For 17 crystals that contain nickel, the table gives the volume per atom, maximum zone-centre phonon frequency without LO shift and density as we calculate them with SevenNet-0, using SevenNet. We add the mean atomic mass from the formula. It is not a result of the calculations.

| crystal | structure | volume per atom (Å³) | mean atomic mass (u) | max. phonon at Γ, no LO shift (cm⁻¹) | density (g/cm³) |
|---|---|---|---|---|---|
| Fe2Co3Ni2Pt7 | P4mm | 13.540 | 127 | 273.0 | 15.52 |
| Cd8Ni3Ir3 | C2/m | 17.728 | 118 | 195.8 | 11.05 |
| FeNiPdPt | Pmmm | 13.548 | 104 | 184.8 | 12.75 |
| Ni2PtRu3 | Cmmm | 13.254 | 103 | 224.9 | 12.86 |
| Co3Ni3Pt2 | Pm | 12.373 | 93 | 279.7 | 12.47 |
| TiNi2Pt | Heusler | 13.109 | 90 | 178.1 | 11.41 |
| Co2NiRu3 | P-3m1 | 12.106 | 80 | 233.6 | 10.97 |
| InCoNi | P3m1 | 13.972 | 77 | 195.3 | 9.21 |
| Co3Ni3Mo2 | P4mm | 11.794 | 68 | 251.7 | 9.59 |
| NiAs | NiAs type | 14.441 | 67 | 199.0 | 7.68 |
| NiBiO3 | R-3c | 11.397 | 63 | 428.3 | 9.20 |
| FeCoNi2 | Pmmm | 10.987 | 58 | 270.0 | 8.77 |
| VNiSi | half-Heusler | 13.587 | 46 | 325.0 | 5.61 |
| BeFeNi2 | P4/mmm | 10.229 | 46 | 513.8 | 7.40 |
| ScNi2Si2 | I4/mmm | 13.934 | 44 | 479.9 | 5.21 |
| Ti2FeNiO6 | R3 | 10.648 | 31 | 600.9 | 4.78 |
| ScNiO3 | R-3c | 10.135 | 30 | 513.6 | 4.97 |

As a tendency, the table pairs a higher maximum zone-centre phonon frequency without LO shift with a lower mean atomic mass. Fe2Co3Ni2Pt7 and InCoNi go against this tendency. The maximum zone-centre phonon frequency without LO shift of Fe2Co3Ni2Pt7 is higher (273.0 cm⁻¹ against 195.3 cm⁻¹), yet its mean atomic mass is higher (127 u against 77 u). Cd8Ni3Ir3 and InCoNi have nearly the same maximum zone-centre phonon frequency without LO shift (195.8 cm⁻¹ and 195.3 cm⁻¹), but clearly different values of mean atomic mass: 118 u and 77 u. The mean maximum zone-centre phonon frequency without LO shift comes to 514.3 cm⁻¹ for the 3 crystals that contain oxygen and to 271.8 cm⁻¹ for the others. TiNi2Pt gives the lowest maximum zone-centre phonon frequency without LO shift we find in this table, 178.1 cm⁻¹, while Ti2FeNiO6 gives the highest maximum zone-centre phonon frequency without LO shift, 600.9 cm⁻¹.